### Calculated density and volume per atom for a set of crystals that contain selenium

For 8 crystals that contain selenium, the density and volume per atom were computed with MACE-MPA-0+D3(BJ) in MACE. The table shows them. Unlike the other columns, the mean atomic mass follows directly from the formula.

| crystal | structure | mean atomic mass (u) | density (g/cm³) | volume per atom (Å³) |
|---|---|---|---|---|
| Rb2Se2SN2O3 | Pm | 43.7 | 3.05 | 23.76 |
| Y2CdSe4 | P-6m2 | 86.6 | 4.45 | 32.32 |
| NbAgSe2O7 | Cmcm | 42.8 | 4.96 | 14.32 |
| Cu2WSe2S2 | Fmm2 | 76.1 | 5.73 | 22.08 |
| HfSnSe3S | P3m1 | 94.4 | 6.38 | 24.57 |
| Bi2Sb2Se3S3 | Cm | 99.5 | 6.38 | 25.89 |
| Mo2TeSeS2 | P3m1 | 77.1 | 6.45 | 19.84 |
| BiSbTe2Se | P2/m | 133.0 | 7.10 | 31.11 |

On the whole, the volume per atom is larger where the mean atomic mass is higher. An exception is Bi2Sb2Se3S3: its mean atomic mass is higher than that of Y2CdSe4 (99.5 u against 86.6 u), yet its volume per atom is smaller (25.89 Å³ against 32.32 Å³).

Mo2TeSeS2 is another exception. Its mean atomic mass is higher than that of Rb2Se2SN2O3 (77.1 u against 43.7 u), yet its volume per atom is smaller (19.84 Å³ against 23.76 Å³). The volume per atom ranges from 14.32 Å³ for NbAgSe2O7 to 32.32 Å³ for Y2CdSe4.